Exercise: comparing formation energies across crystals that contain hafnium

We start from a table of 8 crystals that contain hafnium. The columns give the formation energies, which were obtained from PBE calculations run in VASP. The mean atomic mass needs no calculation of the electronic structure. The formula is enough to give it.

| crystal | formation energy (eV/atom) | mean atomic mass (u) |
|---|---|---|
| HfNbO4 (I4_1/a) | -2.91 | 55.9 |
| Hf2InCuO6 (P4/mmm) | -2.07 | 63.1 |
| ZrHfSi4 (Pmma) | -0.61 | 63.7 |
| Hf2CuPt (P4/mmm) | -0.57 | 153.9 |
| Hf6Al8Ga8Ni7 (Fm-3m) | -0.51 | 77.8 |
| HfTi4Ta3Si8 (Pmm2) | -0.40 | 71.1 |
| HfSi (P6_3/mmc) | -0.15 | 103.3 |
| HfGe3Sn4 (P3m1) | 0.24 | 108.9 |

Comparing the columns, crystals with a higher formation energy mostly have a higher mean atomic mass as well. An exception appears with HfTi4Ta3Si8 and Hf2CuPt. Although HfTi4Ta3Si8 has the higher formation energy (-0.40 eV/atom against -0.57 eV/atom), its mean atomic mass of 71.1 u is lower than the 153.9 u of Hf2CuPt. Of all the crystals listed, HfGe3Sn4 has the highest formation energy, 0.24 eV/atom, while HfNbO4 has the lowest, -2.91 eV/atom.